## Calculated substitution energy and maximum gap near the Fermi level for germanium-doped crystals

The following table covers 13 germanium-doped crystals and gives their substitution energy and maximum gap near the Fermi level as calculated with r2SCAN in VASP 6.6.1.

| crystal | crystal structure | defect | substitution energy (eV) | max. gap near the Fermi level (eV) |
|---|---|---|---|---|
| BPS4 | I-4 | Ge-doped, cell of 30 atoms | 1.752 | 1.85 |
| KPTeH2O3 | Cm | Ge-doped, cell of 32 atoms | 1.639 | 3.09 |
| CdSiP2 | I-42d | Ge-doped, cell of 32 atoms | 0.498 | 1.61 |
| Zr3Si3N8 | R3 | Ge-doped, cell of 28 atoms | 7.014 | 0.64 |
| AlBN2 | P3m1 | Ge-doped, cell of 36 atoms | 2.815 | 2.06 |
| Si5SnC6 | P31m | Ge-doped, cell of 36 atoms | 1.243 | 2.81 |
| Ga5InP6 | P3m1 | Ge-doped, cell of 36 atoms | 1.774 | 0.89 |
| AlSb | zinc blende | Ge-doped, cell of 32 atoms | 0.983 | 1.40 |
| CdSiAs2 | I-42d | Ge-doped, cell of 32 atoms | 1.331 | 0.67 |
| AlGa3As2P2 | Cm | Ge-doped, cell of 32 atoms | 1.934 | 1.41 |
| Al2GaInN4 | Cm | Ge-doped, cell of 32 atoms | 4.395 | 1.72 |
| RuSi | P2_13 | Ge-doped, cell of 32 atoms | 0.859 | 0.25 |
| ZnN2O6 | Pa-3 | Ge-doped, cell of 36 atoms | -0.864 | 3.39 |

In this set the maximum gap near the Fermi level does not follow the substitution energy in any clear way. The substitution energy ranges from -0.864 eV for Ge-doped ZnN2O6 up to 7.014 eV for Ge-doped Zr3Si3N8. For the 4 crystals that contain nitrogen, the substitution energy averages 3.340 eV. The rest average 1.335 eV.

The defects carry no charge. Their energies assume that atoms are exchanged with the pure elements.